# Calculated densities of states near the Fermi level of crystals of space group Amm2 that contain silicon

For 12 crystals of space group Amm2 that contain silicon, we collect here the densities of states near the Fermi level as calculated with LDA using FLEUR MaX-R8.1. We used crystal structures relaxed earlier with PBEsol. The mean atomic mass is included for reference. It follows from the formula and is not an outcome of the calculations.

<table>
<tr><th>crystal</th><th>mean atomic mass (u)</th><th>DOS within 0.2 eV of the Fermi level (states/eV per atom)</th></tr>
<tr><td>PdPt3Si4</td><td>100</td><td>0.14</td></tr>
<tr><td>NiPtSi</td><td>94</td><td>0.23</td></tr>
<tr><td>NiIrSi</td><td>93</td><td>0.71</td></tr>
<tr><td>TaWSi3Ge</td><td>87</td><td>0.25</td></tr>
<tr><td>TaMoSi3Ge</td><td>72</td><td>0.27</td></tr>
<tr><td>NbWSi3Ge</td><td>72</td><td>0.27</td></tr>
<tr><td>VWSi3Ge</td><td>65</td><td>0.34</td></tr>
<tr><td>ZrMoSi3Ge</td><td>57</td><td>0.40</td></tr>
<tr><td>VMoSi3Ge</td><td>51</td><td>0.36</td></tr>
<tr><td>Ni3PdSi4</td><td>49</td><td>0.28</td></tr>
<tr><td>TiPdSi4</td><td>44</td><td>0.61</td></tr>
<tr><td>Ti5NiSi2B</td><td>41</td><td>0.95</td></tr>
</table>

The density of states near the Fermi level spans from 0.14 states/eV per atom for PdPt3Si4 up to 0.95 states/eV per atom for Ti5NiSi2B. The mean atomic mass and the density of states near the Fermi level tend to run counter to each other, with a higher mean atomic mass generally accompanied by a lower density of states near the Fermi level. NiIrSi does not fit this tendency: its mean atomic mass is higher than that of Ni3PdSi4 (93 u against 49 u), yet its density of states near the Fermi level is higher (0.71 states/eV per atom against 0.28 states/eV per atom). NiPtSi and NiIrSi have nearly the same mean atomic mass (94 u and 93 u), yet their density of states near the Fermi level values differ clearly, at 0.23 states/eV per atom and 0.71 states/eV per atom. Down the group, the density of states near the Fermi level decreases step by step: VWSi3Ge 0.34 states/eV per atom, NbWSi3Ge 0.27 states/eV per atom, TaWSi3Ge 0.25 states/eV per atom.